## Crystals that contain copper compared by volume per atom, density and Fermi velocity

Each row of the table belongs to one of 14 crystals that contain copper and shows its volume per atom, density and Fermi velocity, as Quantum ESPRESSO calculates them with WC.

| crystal | structure | volume per atom (Å³) | density (g/cm³) | mean Fermi velocity (×10⁵ m/s) |
|---|---|---|---|---|
| ZnCu | CsCl type | 12.3 | 8.71 | 12.924 |
| Al3Cu | Cu3Au type | 14.7 | 4.08 | 12.897 |
| InCu2Ag | P-3m1 | 15.7 | 9.28 | 9.499 |
| Al2CuAg | Heusler | 14.6 | 6.39 | 9.104 |
| Al2CuRh | Heusler | 13.1 | 6.97 | 8.539 |
| CuPt | R-3m | 13.4 | 15.97 | 7.367 |
| CaCuO2 | P4/mmm | 11.5 | 4.89 | 6.687 |
| MnCuSb | half-Heusler | 17.9 | 7.43 | 5.687 |
| Al2CoCu | Heusler | 12.0 | 6.09 | 5.610 |
| Co2CuAg | P-6m2 | 12.5 | 9.64 | 3.077 |
| CuO | P4_2/mmc | 10.7 | 6.17 | 3.070 |
| CuPdO2 | R-3m | 11.0 | 7.63 | 2.985 |
| NiCu | P4/mmm | 10.8 | 9.40 | 2.554 |
| AlCo2Cu | P-6m2 | 11.4 | 7.59 | 2.060 |

The volume per atom ranges from 10.7 Å³ for CuO to 17.9 Å³ for MnCuSb. The Fermi velocity and the volume per atom tend to rise together: a higher Fermi velocity usually comes with a larger volume per atom.

ZnCu runs against this tendency: its Fermi velocity is higher than that of MnCuSb (12.924 ×10⁵ m/s against 5.687 ×10⁵ m/s), yet its volume per atom is smaller (12.3 Å³ against 17.9 Å³). Crystals that contain oxygen, 3 in this table, reach a mean volume per atom of 11.1 Å³, while the others average 13.5 Å³.